The minimum direct gap, density and volume per atom given here for 10 crystals that contain magnesium are calculated values (PBE, GPAW). The mean atomic mass is not a calculated result but follows directly from the chemical formula.

| crystal | structure | minimum direct gap (eV) | mean atomic mass (u) | density (g/cm³) | volume per atom (Å³) |
|---|---|---|---|---|---|
| MgPb2SeS2 | P3m1 | 0.7 | 96.97 | 6.5 | 24.905 |
| MgSnN2 | R-3m | 1.9 | 42.76 | 6.2 | 11.495 |
| MgHfO3 | P4mm | 2.4 | 50.16 | 5.9 | 14.084 |
| BaMgTe2O7 | Ama2 | 2.0 | 48.08 | 5.4 | 14.689 |
| MgGeO3 | I4/mcm | 2.1 | 28.99 | 4.8 | 9.961 |
| Mg2ScSe3F | P-6m2 | 1.5 | 49.93 | 4.4 | 18.730 |
| KMgBi | P4/nmm | 0.5 | 90.79 | 4.4 | 34.376 |
| Mg2CdTe2Se | P3m1 | 1.1 | 82.53 | 4.2 | 32.293 |
| Mg2AsBr | R-3m | 0.9 | 50.86 | 3.6 | 23.344 |
| Mg3Al2N4 | C2/c | 2.7 | 20.32 | 3.0 | 11.101 |

Of the crystals in the table, KMgBi has the largest volume per atom (34.376 Å³) and MgGeO3 the smallest volume per atom (9.961 Å³). In general, the volume per atom is larger where the mean atomic mass is higher.

MgPb2SeS2 and KMgBi do not follow this trend. MgPb2SeS2 has the higher mean atomic mass (96.97 u against 90.79 u), but its volume per atom is smaller (24.905 Å³ against 34.376 Å³). For the 3 crystals that contain oxygen, the mean volume per atom is 12.911 Å³. For the remaining crystals it is 22.321 Å³.